**Calculated Young's modulus and bulk modulus for crystals of space group P-4m2**

The values of Young's modulus and bulk modulus below were calculated, not measured. They cover 6 crystals of space group P-4m2 and were obtained with PBE+D3 in CP2K 2026.2.

| crystal | Young's modulus (GPa) | bulk modulus (GPa) |
|---|---|---|
| AlBAs2 | 153.7 | 89.02 |
| In2SbP | 60.2 | 49.56 |
| CdHgBr4 | 10.3 | 15.35 |
| ZnSnN2 | 168.6 | 128.39 |
| CdHgI4 | 14.2 | 14.04 |
| Cd2SeS | 41.5 | 55.08 |

ZnSnN2 has the highest bulk modulus in the table, at 128.39 GPa. CdHgI4 has the lowest, at 14.04 GPa. On the whole, the bulk modulus follows the Young's modulus upward. One exception involves In2SbP and Cd2SeS. Of the two, In2SbP has the higher Young's modulus, 60.2 GPa to 41.5 GPa. Its bulk modulus, at 49.56 GPa, is lower than the 55.08 GPa of Cd2SeS. Averaged over the 3 crystals that contain cadmium, the bulk modulus is 28.16 GPa. The remaining crystals give 88.99 GPa.